Values of density and lattice parameter a were calculated for 6 crystals with the rock-salt structure using r2SCAN+D3(BJ) in VASP and are tabulated here.

```
crystal,density (g/cm³),a (Å)
GaTl,9.15,5.839
BaCu,4.74,6.555
InPd,9.28,5.410
YSe,5.83,5.763
BiC,11.15,5.087
NdN,7.96,5.093
```

Crystals with a larger lattice parameter a tend to have a lower density, though not without exception. One exception is GaTl compared with YSe. Its lattice parameter a of 5.839 Å exceeds the 5.763 Å of YSe, while its density of 9.15 g/cm³ is higher than the 5.83 g/cm³ of YSe. The lattice parameter a is almost equal for BiC and NdN, at 5.087 Å and 5.093 Å. Their density differs clearly, with 11.15 g/cm³ against 7.96 g/cm³.